The mean nearest-neighbour distance and density of crystals that contain oxygen

We calculated the mean nearest-neighbour distance and density of 16 crystals that contain oxygen with SevenNet-0, using SevenNet 0.13.0, and collect the results here. Unlike the other columns, the mean atomic mass is taken from the formula rather than calculated.

```
crystal      structure  mean atomic mass (u)  mean nearest-neighbour distance (Å)  density (g/cm³)
ZnSiO3             R-3                    28                                1.829             5.02
TiGeO4          I4_1/a                    31                                1.831             5.16
CuO           P4_2/mmc                    40                                1.954             5.95
Ti3WO8            C222                    38                                1.960             5.14
PtRhO4            Pmmm                    60                                1.999             8.98
SrLiLaTi3O9       P3m1                    35                                2.003             4.76
LiAuO2            C2/c                    59                                2.013             7.15
ZrHf2NbO8         Pmm2                    56                                2.065             8.18
InAuO3            C2/c                    72                                2.066             8.40
La2TiNiO6        Fm-3m                    48                                2.113             6.54
Ba2TiVO6        P4/mmm                    47                                2.160             5.99
GdLu4Y3O12          Pm                    66                                2.205             7.97
Sr2HfSnO6        Fm-3m                    57                                2.233             6.72
BaSrHf2O6         Amm2                    68                                2.248             7.76
LaYO3             R-3c                    55                                2.279             5.78
Na2O          P6_3/mmc                    21                                2.410             2.58
```

There is a tendency for the mean atomic mass and the density to rise together, so a higher mean atomic mass usually comes with a higher density. The trend does not hold for LiAuO2 and ZrHf2NbO8. With 59 u against 56 u, LiAuO2 has the higher mean atomic mass, and still its density, at 7.15 g/cm³, is lower than that of ZrHf2NbO8, at 8.18 g/cm³.

Although LiAuO2 has heavier atoms than ZrHf2NbO8, its density is lower. This is because its volume per atom is larger, 13.692 Å³ compared with 11.319 Å³. In this table, PtRhO4 has the highest density, at 8.98 g/cm³, and Na2O the lowest, at 2.58 g/cm³.